# Mean nearest-neighbour distance and density of states near the Fermi level of crystals of space group Cmmm

Let us work through a set of 12 crystals of space group Cmmm. Their mean nearest-neighbour distance and density of states near the Fermi level were calculated with Quantum ESPRESSO 7.5 at the PBE level and are listed below.

```
crystal    mean nearest-neighbour distance (Å)  DOS within 0.2 eV of the Fermi level (states/eV per atom)
HfTa2NbN4                                2.215                                                       0.38
YRh2ReSi2                                2.556                                                       0.69
RuWO4                                    1.972                                                       0.48
CrCuF4                                   1.988                                                       0.38
NbWO4                                    2.010                                                       0.50
V4CN3                                    2.036                                                       0.77
HfMo3N4                                  2.183                                                       0.68
TiNbSi2                                  2.583                                                       0.52
RuSO                                     2.105                                                       0.68
HfTiGe2                                  2.660                                                       0.48
VSi                                      2.480                                                       0.71
VFeO4                                    1.883                                                       0.56
```

Comparing mean nearest-neighbour distance with density of states near the Fermi level, we find no clear relation between the two in this table. Among the crystals, 3 contain vanadium. Their density of states near the Fermi level averages 0.68 states/eV per atom, and that of the other crystals averages 0.53 states/eV per atom. YRh2ReSi2 and TiNbSi2 have almost equal mean nearest-neighbour distance, 2.556 Å and 2.583 Å. Their density of states near the Fermi level, however, is quite different, 0.69 states/eV per atom for YRh2ReSi2 and 0.52 states/eV per atom for TiNbSi2.